## Mean nearest-neighbour distance, maximum zone-centre phonon frequency without LO shift, minimum optical phonon frequency and minimum direct gap of crystals of two elements, calculated values

We report the mean nearest-neighbour distance, maximum zone-centre phonon frequency without LO shift, minimum optical phonon frequency and minimum direct gap of 6 crystals of two elements. Each value was calculated with r2SCAN, as implemented in the unnamed code.

```
crystal          mean nearest-neighbour distance (Å)  max. phonon at Γ, no LO shift (cm⁻¹)  min. optical phonon at Γ (cm⁻¹)  minimum direct gap (eV)
CrSi2 (P6_422)                                2.4520                                   492                           209.33                    0.792
Al4C3 (R-3m)                                  1.9625                                   883                           179.47                    2.401
La2O3 (R-3c)                                  2.4013                                   514                           111.21                    4.488
Sn3N4 (Fd-3m)                                 2.1209                                   740                           106.17                    0.919
PbF2 (fluorite)                               2.5637                                   250                           104.65                    5.073
In2Se3 (I4_1md)                               2.5635                                   243                            34.52                    1.809
```

The largest mean nearest-neighbour distance in the set belongs to PbF2, at 2.5637 Å, while Al4C3 has the smallest mean nearest-neighbour distance, at 1.9625 Å. Where the maximum zone-centre phonon frequency without LO shift is higher, the mean nearest-neighbour distance is usually smaller. Compared with In2Se3, PbF2 has a higher maximum zone-centre phonon frequency without LO shift (250 cm⁻¹ against 243 cm⁻¹) but a larger mean nearest-neighbour distance (2.5637 Å against 2.5635 Å), contrary to the trend.